We have now completed PBEsol calculations in VASP for 8 crystals of space group Cmm2, and the table below gives the resulting formation energy, band gap and volume per atom for each of them.

| crystal | formation energy (eV/atom) | band gap (eV) | volume per atom (Å³) |
|---|---|---|---|
| Hf2TiNbO8 | −3.236 | 0.000 | 11.718 |
| AlGaIn2As2P2 | −0.291 | 0.645 | 23.987 |
| Mg3ZnSe2S2 | −1.151 | 2.288 | 23.369 |
| Hf2TiNbS8 | −1.268 | 0.000 | 20.710 |
| Hf2TiNbSe8 | −0.982 | 0.000 | 23.830 |
| Sc3Al3Ga2As8 | −0.494 | 0.583 | 24.682 |
| Ta2W3Mo | −0.043 | 0.000 | 16.223 |
| ZrHf2SiO8 | −3.294 | 2.590 | 11.238 |

As far as this table shows, the formation energy and the band gap vary independently of each other.